Computed volume per atom and lattice parameter b for crystals of space group Immm that contain silver

Using EAM in LAMMPS 22 Jul 2025, we computed the volume per atom and lattice parameter b of 8 crystals of space group Immm that contain silver. The table summarizes what came out.

| crystal | volume per atom (Å³) | b (Å) |
|---|---|---|
| NiAg2 | 15.43 | 3.88 |
| AlCu2Ag2 | 15.21 | 3.89 |
| Ag4Pt | 16.17 | 4.00 |
| Ag2Pd | 16.10 | 4.01 |
| Ag2Au3 | 16.88 | 4.08 |
| AgAu2 | 16.78 | 4.08 |
| AgAu4 | 16.87 | 4.09 |
| Ag2Mo | 17.31 | 4.26 |

The table shows a positive tendency between volume per atom and lattice parameter b. A larger volume per atom mostly comes with a larger lattice parameter b. NiAg2 and AlCu2Ag2 go against this tendency. The volume per atom of NiAg2 (15.43 Å³) is larger than that of AlCu2Ag2 (15.21 Å³), yet its lattice parameter b (3.88 Å) is smaller than the lattice parameter b of AlCu2Ag2 (3.89 Å). The mean volume per atom is 16.84 Å³ among the 3 crystals that contain gold and 16.04 Å³ among those that do not.